We calculate density and volume per atom for 7 crystals that contain nickel with optB88-vdW, using VASP, and list them below. The atomic mass column needs no calculation. Each value derives from the formula.

| crystal | structure | density (g/cm³) | volume per atom (Å³) | mean atomic mass (u) |
|---|---|---|---|---|
| MnFeNi | P3m1 | 8.9 | 10.5 | 56.49 |
| Co2NiRuSi8 | Cm | 5.1 | 13.6 | 41.86 |
| NiPd2Si6 | Immm | 5.2 | 15.6 | 48.89 |
| LaNi5 | P6/mmm | 8.4 | 14.3 | 72.06 |
| TaAlNi2 | Heusler | 10.1 | 13.3 | 81.33 |
| NiIr11 | P-6m2 | 20.8 | 14.5 | 181.09 |
| NiPtGe2 | Pmc2_1 | 10.8 | 15.4 | 99.76 |

As a rule, where the density is higher, the mean atomic mass is higher too. Not every pair follows the rule. The density of MnFeNi is higher than that of LaNi5, 8.9 g/cm³ against 8.4 g/cm³, yet its mean atomic mass, 56.49 u, is lower than that of LaNi5, 72.06 u.

LaNi5 has the heavier atoms but is still less dense than MnFeNi. Its atoms take up more room, 14.3 Å³ against 10.5 Å³. Density is mean atomic mass over volume per atom, so the larger volume accounts for the difference. The density is highest for NiIr11, at 20.8 g/cm³, and lowest for Co2NiRuSi8, at 5.1 g/cm³.